## Calculated longitudinal speed of sound and shear modulus of crystals of space group C2

Here are the calculated longitudinal speed of sound and shear modulus of 9 crystals of space group C2. Method: PET-OMat-S, run in UPET. Unlike the other columns, the mean atomic mass follows directly from the formula.

```
crystal     longitudinal speed of sound (km/s)  mean atomic mass (u)  shear modulus (GPa)
SiSn3S8                                    3.0                  53.4                11.58
Ag3Au2Pt                                   3.4                 152.1                29.89
TaAl2W3Mo2                                 5.3                 122.3               107.84
AgAu2Pt3                                   3.5                 181.2                36.74
VCo2Ni2Mo                                  6.1                  63.7                81.74
TaNbC2                                     6.5                  74.5               124.22
HfAg2WO6                                   3.5                  67.4                15.74
Ta3NbP4                                    6.0                  95.0               112.96
Si11Sn                                     7.5                  35.6                55.02
```

In most cases, the crystal with the higher shear modulus also has the higher longitudinal speed of sound. Ta3NbP4 and Si11Sn break the trend. With 112.96 GPa, the shear modulus of Ta3NbP4 is higher than the 55.02 GPa of Si11Sn. The longitudinal speed of sound of Ta3NbP4 is lower, though: 6.0 km/s against 7.5 km/s. Of all crystals here, TaNbC2 has the highest shear modulus (124.22 GPa) and SiSn3S8 the lowest shear modulus (11.58 GPa).